**Calculated mean nearest-neighbour distance and surface energy for films that contain selenium**

The table lists the mean nearest-neighbour distance and surface energy of 16 films that contain selenium, calculated with SevenNet-0 in SevenNet 0.13.0.

| crystal | crystal structure | film | mean nearest-neighbour distance (Å) | surface energy (J/m²) |
|---|---|---|---|---|
| ZrSeO(001) | P2_13 | 5.8 Å | 2.178 | 0.89 |
| Sc2SeSO(11-20) | P6_3mc | 3.6 Å | 2.257 | 0.56 |
| TiSe(10-10) | NiAs type | 11.6 Å | 2.541 | 0.51 |
| Mg2Zn3Se2S3(11-20) | R3m | 5.9 Å | 2.364 | 0.45 |
| Zn3Be3Se2S4(010) | Cm | 5.6 Å | 2.136 | 0.41 |
| GaCuSeS(010) | Cc | 11.5 Å | 2.306 | 0.36 |
| Zn2Cd2SeS3(11-20) | R3m | 8.0 Å | 2.400 | 0.34 |
| NaBiSeS(11-20) | R3m | 8.3 Å | 2.685 | 0.30 |
| ZnCdSe2(010) | Cm | 10.3 Å | 2.511 | 0.25 |
| Mg2SeS(010) | Pmmn | 5.3 Å | 2.595 | 0.23 |
| CdPbTeSe(11-20) | R3m | 6.5 Å | 2.773 | 0.21 |
| Sn2TeSe(11-20) | R-3m | 8.7 Å | 2.855 | 0.17 |
| Cd2TeSe(11-20) | P3m1 | 6.8 Å | 2.677 | 0.17 |
| PdSe2(110) | Pa-3 | 6.6 Å | 2.451 | 0.16 |
| GaTlSe2(100) | I4/mcm | 15.9 Å | 2.666 | 0.09 |
| In2TeSe(110) | P4/mmm | 6.1 Å | 2.862 | 0.07 |

In general, where the mean nearest-neighbour distance is larger, the surface energy is lower. The trend fails for NaBiSeS(11-20) against PdSe2(110): NaBiSeS(11-20) leads in mean nearest-neighbour distance (2.685 Å against 2.451 Å), but its surface energy is higher (0.30 J/m² against 0.16 J/m²). Crystals that contain tellurium, 4 in all, average 0.15 J/m² in surface energy, against 0.38 J/m² for the remainder.